**Calculated band gaps of crystals of three elements**

For 8 crystals of three elements, the band gaps were calculated with HSE06@PBE in GPAW. The values are given below. Geometries: relaxed earlier with PBE. Mean atomic masses are taken from the formulas, not from the calculations.

```
crystal           band gap (eV)  mean atomic mass (u)
ZnPbS2 (R3m)               1.51                  84.2
Si3CO8 (Fmm2)              7.07                  18.7
Ga3AlAs4 (P3m1)            1.11                  67.0
MgAl2O4 (R3m)              6.23                  20.3
HfGeO4 (P2_1)              6.19                  52.5
Si3GeO8 (P4/mmm)           2.25                  23.7
Si3SnO8 (Immm)             5.22                  27.6
SnSiO4 (F222)              4.25                  35.1
```

The mean atomic mass and the band gap tend to move in opposite directions. HfGeO4 and Si3GeO8 run against this. HfGeO4 has the higher mean atomic mass (52.5 u against 23.7 u), but its band gap, 6.19 eV, is larger than the 2.25 eV of Si3GeO8. Si3CO8 has the largest band gap (7.07 eV) and Ga3AlAs4 the smallest band gap (1.11 eV).